Table of band gaps for crystals of space group P2_1/c

Calculations with SCAN in VASP were carried out for 7 crystals of space group P2_1/c, and the resulting band gaps are tabulated below. Prior to these calculations, the structures had been relaxed with r2SCAN. Unlike the other values, the mean atomic mass is obtained from the formula alone.

| crystal | mean atomic mass (u) | band gap (eV) |
|---|---|---|
| V2O5 | 26 | 1.9 |
| TiO2 | 27 | 2.7 |
| SiGeO4 | 27 | 3.8 |
| TiGeO4 | 31 | 1.9 |
| CaMg2WO6 | 37 | 3.3 |
| Na3YCl6 | 37 | 5.8 |
| GeSnO4 | 43 | 1.7 |

The band gap ranges from 1.7 eV for GeSnO4 to 5.8 eV for Na3YCl6. Sorting by the band gap does not bring the mean atomic mass into any recognisable order.